Distance to the site's neighbours and change in volume per atom of point defects in crystals that contain nitrogen: Calculated Values

Calculated with PBE in Quantum ESPRESSO, the distance to the site's neighbours and change in volume per atom of 14 point defects in crystals that contain nitrogen are collected in the table below.

```
crystal    crystal structure                                             defect  mean distance to neighbours (Å)  change in volume (%)
AlGa2N3                   Cm                                            5.56% C                             1.97                  0.75
In6PN5                    Cm                         Pb-doped, cell of 36 atoms                             2.37                  1.20
InN                rock salt                                             25% Si                             2.78                 53.04
Al2PN                   R-3m                         Ge-doped, cell of 28 atoms                             2.56                  1.48
Sc3GaN4               P4/mmm                                           6.25% Si                             2.45                  6.02
ZrN                   I4/mmm  12.5% C, −0.75% biaxial strain in the (001) plane                             2.27                  0.50
Sc2AlN3               P4/nmm                         Zn-doped, cell of 48 atoms                             2.25                  0.65
TiN                rock salt                                            6.25% O                             2.23                  0.38
Sc3Al2N5                R-3m                                              20% O                             2.25                  0.60
YIn3N4                 Pm-3m                                              25% C                             2.40                  1.92
Ta3NbN4                 Pmm2                         Zr-doped, cell of 32 atoms                             2.29                  0.80
AlIn7N8                   Pm                          Y-doped, cell of 32 atoms                             2.23                  0.95
Al2GaInN4                 Pm                                            6.25% C                             2.03                  1.03
NbVN2                  P-6m2                                           11.1% Zr                             2.26                  0.77
```

The distance to the site's neighbours ranges from 1.97 Å for AlGa2N3 with 5.56% C to 2.78 Å for InN with 25% Si. Crystals with a larger change in volume per atom mostly have a larger distance to the site's neighbours as well.

The tendency fails for Al2GaInN4 with 6.25% C and ZrN with 12.5% C. Although Al2GaInN4 with 6.25% C has the larger change in volume per atom, 1.03 % against 0.50 %, its distance to the site's neighbours of 2.03 Å is smaller than the 2.27 Å of ZrN with 12.5% C. For the rest of the table the mean distance to the site's neighbours is 2.35 Å, compared with 2.15 Å for the 3 crystals that contain gallium.